For 12 films that contain indium, surface energy and mean nearest-neighbour distance were calculated with PBE, using the unnamed plane-wave code. The table gives the results.

| crystal | crystal structure | film | surface energy (J/m²) | mean nearest-neighbour distance (Å) |
|---|---|---|---|---|
| YInB2N4(010) | Cm | 7.2 Å | 0.02 | 1.6597 |
| GaIn4Bi3As2(100) | I-4m2 | 4.6 Å | 0.24 | 2.7363 |
| AlIn6(100) | C2/m | 11.7 Å | 0.31 | 3.1326 |
| In3Cu5O4(100) | P2 | 4.5 Å | 0.40 | 1.9398 |
| Ga4InSb5(11-20) | R3m | 6.7 Å | 0.42 | 2.7024 |
| GaIn4P5(11-20) | R3m | 4.2 Å | 0.46 | 2.4539 |
| Al3InSb2P2(010) | Cm | 4.2 Å | 0.46 | 2.4279 |
| In2Au(110) | antifluorite | 4.7 Å | 0.51 | 2.8854 |
| InCuO2(11-20) | P3m1 | 7.0 Å | 0.52 | 1.9874 |
| Al2In2CoAu(11-20) | R-3m | 8.4 Å | 0.97 | 2.5048 |
| In2WO6(001) | P4_2/mnm | 4.8 Å | 1.31 | 1.9798 |
| Hf2InC(10-10) | P6_3/mmc | 8.6 Å | 2.30 | 2.4458 |

2.30 J/m² for Hf2InC(10-10) is the highest surface energy listed. The lowest is 0.02 J/m², for YInB2N4(010). No clear link between surface energy and mean nearest-neighbour distance appears here. Similar surface energy does not mean similar mean nearest-neighbour distance. For In2Au(110) and InCuO2(11-20), the surface energy is 0.51 J/m² and 0.52 J/m², the mean nearest-neighbour distance 2.8854 Å and 1.9874 Å.